**Crystals that contain oxygen: band gaps**

The values below are calculated, not measured. They give the band gaps of 15 crystals that contain oxygen, from PBE+D3(BJ) runs in CP2K 2026.2. The structures used here come from an earlier relaxation with PBEsol. Unlike the other columns, the mean atomic mass follows directly from the formula.

| crystal | structure | mean atomic mass (u) | band gap (eV) |
|---|---|---|---|
| LiAlO2 | P3m1 | 16.48 | 2.105 |
| Na3AgH4O4 | Cm | 20.41 | 1.051 |
| MgCdC2O6 | R-3 | 25.67 | 3.822 |
| SiGeO4 | P2_1/c | 27.45 | 2.855 |
| Li5BiO | F-43m | 37.10 | 0.200 |
| Ga2O3 | C2/m | 37.49 | 2.251 |
| KSbO2 | C2/c | 48.21 | 1.846 |
| Rb2Ag2SiGeO6 | C2 | 48.62 | 1.504 |
| SnO2 | P6_3/mmc | 50.24 | 1.600 |
| Cu2HIO | Pnma | 54.20 | 0.537 |
| Cs2CdSe2O6 | R-3m | 57.47 | 3.828 |
| Ba2SnPbO6 | P4/mmm | 69.66 | 0.000 |
| SnPbO3 | Imma | 74.78 | 1.532 |
| Lu2O3 | P-3m1 | 79.59 | 3.961 |
| Rb2PbO2 | P2_12_12_1 | 82.03 | 2.393 |

The band gap does not follow the mean atomic mass in any clear way here. The band gap is largest for Lu2O3 (3.961 eV) and smallest for Ba2SnPbO6 (0.000 eV).